**Crystals with the hcp structure: elastic constant C33, minimum optical phonon frequency and lattice parameter c**

Here are 7 crystals with the hcp structure with their elastic constant C33, minimum optical phonon frequency and lattice parameter c, all calculated with MACE-MPA-0 in MACE.

```
crystal,C33 (GPa),min. optical phonon at Γ (cm⁻¹),c (Å)
Na,16.1,55.59,6.086
Hf,221.6,58.39,5.058
Cu,235.4,105.08,4.211
Mg,72.1,119.87,5.176
Co,400.9,151.23,4.026
Ru,653.2,180.26,4.301
Be,348.8,476.13,3.538
```

Be has the highest minimum optical phonon frequency in the table, 476.13 cm⁻¹, and Na the lowest, 55.59 cm⁻¹. Crystals with a higher minimum optical phonon frequency mostly have a higher elastic constant C33 as well, though not without exception. Against this tendency, Mg has a higher minimum optical phonon frequency than Hf (119.87 cm⁻¹ against 58.39 cm⁻¹) and yet a lower elastic constant C33 (72.1 GPa against 221.6 GPa).